### Results for films with (001) faces: density of states near the Fermi level and work function

This section reports calculated density of states near the Fermi level and work function for 8 films with (001) faces. All values were obtained with optB86b-vdW as implemented in VASP. All calculations were performed on structures that had been relaxed beforehand with PBE.

\begin{tabular}{lrrrr}
\hline
crystal & crystal structure & film & DOS within 0.2 eV of the Fermi level (states/eV per atom) & work function (eV) \\
\hline
FeMo2(001) & – & 13 Å, Mo at the surface & 0.9 & 5.119 \\
SrCuO2(001) & Cmcm & 6.0 Å & 0.7 & 3.657 \\
PdSbTe(001) & P2\_13 & 10.0 Å & 0.4 & 4.713 \\
Nb(001) & bcc & 21.5 Å & 1.4 & 3.808 \\
PdSe2(001) & Pa-3 & 9.4 Å & 0.4 & 5.013 \\
NiSi(001) & P2\_13 & 6.8 Å & 0.4 & 4.770 \\
Ta4C5(001) & I4/m & 8.8 Å & 0.4 & 4.749 \\
Cu2Ir(001) & – & 11 Å, Ir at the surface & 1.0 & 5.866 \\
\hline
\end{tabular}

The work function ranges from 3.657 eV for SrCuO2(001) to 5.866 eV for Cu2Ir(001). No clear relation between the density of states near the Fermi level and the work function can be seen in this table.